### Minimum direct gaps of crystals of space group Cm

Using Quantum ESPRESSO 7.5 with PBE, we computed the minimum direct gaps of 7 crystals of space group Cm. The results are listed in the table. Before these calculations, all structures had been relaxed with r2SCAN. No calculation was needed for the mean atomic mass, as it was obtained from the formula of each crystal.

| crystal | mean atomic mass (u) | minimum direct gap (eV) |
|---|---|---|
| ZrSnPb2Se6 | 109.8 | 0.953 |
| Zn2Pb3Se2S3 | 100.6 | 1.275 |
| Zn2Cd3Se2S3 | 72.2 | 1.007 |
| LaAl2Bi5O12 | 71.5 | 2.814 |
| Ca4IBr7 | 70.5 | 3.966 |
| Al3In2BN6 | 33.8 | 1.619 |
| B4PN3 | 14.5 | 2.075 |

When the crystals were compared, those with a higher mean atomic mass mostly had a smaller minimum direct gap. LaAl2Bi5O12 and Al3In2BN6 went against this. With 71.5 u, LaAl2Bi5O12 had a higher mean atomic mass than Al3In2BN6, which had 33.8 u. Even so, the minimum direct gap of LaAl2Bi5O12, 2.814 eV, was larger than that of Al3In2BN6, 1.619 eV. At the top end, the minimum direct gap of Ca4IBr7 was 3.966 eV. At the bottom end was ZrSnPb2Se6, with a minimum direct gap of 0.953 eV. The 3 crystals that contain selenium had a mean minimum direct gap of 1.078 eV, while the mean for the remaining crystals was 2.619 eV.